**Exercise: density of states near the Fermi level, volume per atom and formation energy across crystals that contain niobium**

Using Quantum ESPRESSO with PBE, density of states near the Fermi level, volume per atom and formation energy were computed for 8 crystals that contain niobium, and these values make up the table below. Keep in mind that the mean atomic mass follows from the formula alone.

| crystal | structure | DOS within 0.2 eV of the Fermi level (states/eV per atom) | volume per atom (Å³) | mean atomic mass (u) | formation energy (eV/atom) |
|---|---|---|---|---|---|
| Ti2NbN3 | I4/mmm | 0.443 | 10.0 | 38 | -1.49 |
| Ta2NbCN2 | Amm2 | 0.238 | 11.8 | 82 | -0.91 |
| Nb2MoN3 | P-3m1 | 0.558 | 10.6 | 54 | -0.68 |
| Ta2NbRu3 | P4/mmm | 0.745 | 16.1 | 126 | -0.30 |
| Nb3Ge | Cu3Au type | 0.928 | 17.2 | 88 | -0.20 |
| TiNbAl2 | R-3m | 0.939 | 17.1 | 49 | -0.15 |
| NbW2 | Fmmm | 0.457 | 16.7 | 154 | -0.05 |
| Nb2WMo | Cmm2 | 0.658 | 16.9 | 116 | -0.05 |

Volume per atom and density of states near the Fermi level tend to move together here, a larger volume per atom mostly coming with a higher density of states near the Fermi level. Against the tendency, Ta2NbCN2 combines a larger volume per atom than Ti2NbN3 (11.8 Å³ against 10.0 Å³) with a density of states near the Fermi level that is lower (0.238 states/eV per atom against 0.443 states/eV per atom). The volume per atom ranges from 10.0 Å³ for Ti2NbN3 up to 17.2 Å³ for Nb3Ge.